Listed below are 9 crystals that contain zirconium together with their formation energies, as calculated with PBE+D3(BJ) using GPAW. The mean atomic mass requires no calculation, since it is determined by the formula alone.

```
crystal,structure,formation energy (eV/atom),mean atomic mass (u)
Zr3SnS8,P-3m1,-1.3541,54.07
Zr4Se3S5,Pm,-1.3911,63.51
Zr3Hf4TiS16,P-3m1,-1.6514,64.52
ZrHfTeS3,Cm,-1.4699,82.25
Zr2TeSe3,P-3m1,-1.2333,91.16
ZrHfTaSe6,P312,-1.1401,102.72
ZrHf3Se8,P-3m1,-1.3384,104.87
ZrTaTe4,P2/m,-0.6008,130.43
ZrPt2Te5Se,P3m1,-0.6145,133.15
```

Of all entries, ZrTaTe4 shows the highest formation energy and Zr3Hf4TiS16 the lowest, with values of -0.6008 eV/atom and -1.6514 eV/atom. For most pairs of crystals, the one with the higher formation energy also has the higher mean atomic mass. One counterexample is Zr3SnS8, whose formation energy of -1.3541 eV/atom is higher than that of Zr3Hf4TiS16 (-1.6514 eV/atom). Its mean atomic mass of 54.07 u is nevertheless lower than the 64.52 u found for Zr3Hf4TiS16.